## Point defects in crystals that contain gallium: maximum gap near the Fermi level, outward shift of the neighbours and maximum shift of a host atom

Below are the maximum gap near the Fermi level, outward shift of the neighbours and maximum shift of a host atom for 9 point defects in crystals that contain gallium. All values were calculated with PBE using VASP.

```
crystal      crystal structure                                                      defect  max. gap near the Fermi level (eV)  mean outward shift of neighbours (Å)  max. shift of a host atom (Å)
AlGa2InO6                   Cm           In-on-Ga antisite (6-fold site), cell of 30 atoms                                 2.2                                   0.1                           0.18
GaAlP2                   P-4m2                         Al-on-Ga antisite, cell of 32 atoms                                 1.7                                   0.0                           0.01
Al2Ga3Sb5                   Cm           Al-on-Ga antisite (site 3 of 3), cell of 30 atoms                                 0.4                                   0.0                           0.00
Al3GaSbAs2P               Amm2  Ga-on-Al antisite (next to 2 As and 2 P), cell of 32 atoms                                 0.4                                   0.0                           0.02
AlGa3O6                     R3           Al-on-Ga antisite (site 3 of 3), cell of 40 atoms                                 3.1                                  -0.1                           0.07
Ga3InO6                     Cm                  Ga vacancy (site 3 of 3), cell of 29 atoms                                 1.4                                   0.1                           0.22
AlGaInP3                  P3m1  Ga-on-P antisite (next to 1 Al and 3 Ga), cell of 24 atoms                                 0.4                                   0.1                           0.15
AlGa2N3                 P6_3mc                  Ga vacancy (site 2 of 2), cell of 35 atoms                                 1.5                                   0.2                           0.24
AlGaIn2O6                   R3                         In-on-Ga antisite, cell of 40 atoms                                 1.9                                   0.1                           0.16
```

- Looking at the maximum shift of a host atom column, the largest value belongs to the Ga vacancy in AlGa2N3 (0.24 Å) and the smallest to the Al-on-Ga antisite in Al2Ga3Sb5 (0.00 Å).
- On the whole, the outward shift of the neighbours is larger where the maximum shift of a host atom is larger.
- Compare the Al-on-Ga antisite in AlGa3O6 with the Al-on-Ga antisite in GaAlP2. The maximum shift of a host atom of the Al-on-Ga antisite in AlGa3O6 is larger (0.07 Å against 0.01 Å), while its outward shift of the neighbours is smaller (-0.1 Å against 0.0 Å).
- Grouping the crystals helps here: the 4 that contain indium have a mean maximum shift of a host atom of 0.18 Å, the rest a mean of 0.07 Å.